Elastic constant C33 and lattice parameter a across crystals of space group I4/mmm that contain platinum

Using UPET with PET-OMAD-S, we obtained the elastic constant C33 and lattice parameter a of 7 crystals of space group I4/mmm that contain platinum, listed in the table below.

\begin{tabular}{lrr}
\hline
crystal & C33 (GPa) & a (Å) \\
\hline
Al4Pt & 178.99 & 2.8444 \\
V3Pt4 & 390.35 & 3.2135 \\
Ta3Pt4 & 403.65 & 3.3539 \\
Nb3Pt4 & 386.83 & 3.3654 \\
HfPt2 & 304.89 & 3.4199 \\
Hf3Pt4 & 260.69 & 3.4489 \\
ZrPt2Si2 & 310.38 & 3.9200 \\
\hline
\end{tabular}

Knowing the elastic constant C33 of a crystal here says little about its lattice parameter a. Going down the group in the series V3Pt4 390.35 GPa, Nb3Pt4 386.83 GPa, Ta3Pt4 403.65 GPa, the elastic constant C33 changes direction along the way.